For this report I calculated the longitudinal speed of sound, density and bulk modulus of 8 crystals of four elements with PET-OMat-S+D3(BJ), using UPET, and the results are collected in the table. The mean atomic mass follows from the formula of each crystal and was not obtained from the calculations.

| crystal | structure | longitudinal speed of sound (km/s) | density (g/cm³) | bulk modulus (GPa) | mean atomic mass (u) |
|---|---|---|---|---|---|
| ScAlInN3 | P2_1 | 7.019 | 4.79 | 152.4 | 38.13 |
| ZrHfSi2S2 | Imma | 6.401 | 6.60 | 134.0 | 65.00 |
| Y4MgZnS8 | F-43m | 5.357 | 3.53 | 68.0 | 50.13 |
| Ca2Mg4Se3S3 | P2/c | 6.052 | 3.50 | 67.0 | 42.54 |
| Ga3SbAsP | Cm | 4.709 | 5.09 | 63.4 | 72.80 |
| Sc4CdAs4S | R3m | 4.098 | 3.81 | 58.7 | 62.40 |
| Cd6Te4SeS | P3 | 3.285 | 5.62 | 43.9 | 107.99 |
| Mg2Cd2HgTe5 | C2 | 3.099 | 5.42 | 37.9 | 111.20 |

Crystals with a higher bulk modulus mostly have a higher longitudinal speed of sound as well, though this is a tendency and not a strict rule. An example that breaks the pattern is Y4MgZnS8 compared with Ca2Mg4Se3S3. Its bulk modulus (68.0 GPa) is higher than that of Ca2Mg4Se3S3 (67.0 GPa), and still its longitudinal speed of sound (5.357 km/s) is lower than the 6.052 km/s of Ca2Mg4Se3S3. For the 3 crystals that contain cadmium, I got a mean bulk modulus of 46.8 GPa, compared with 97.0 GPa for all other crystals in the table. At the top of the range for bulk modulus is ScAlInN3 with 152.4 GPa, and at the bottom is Mg2Cd2HgTe5 with 37.9 GPa.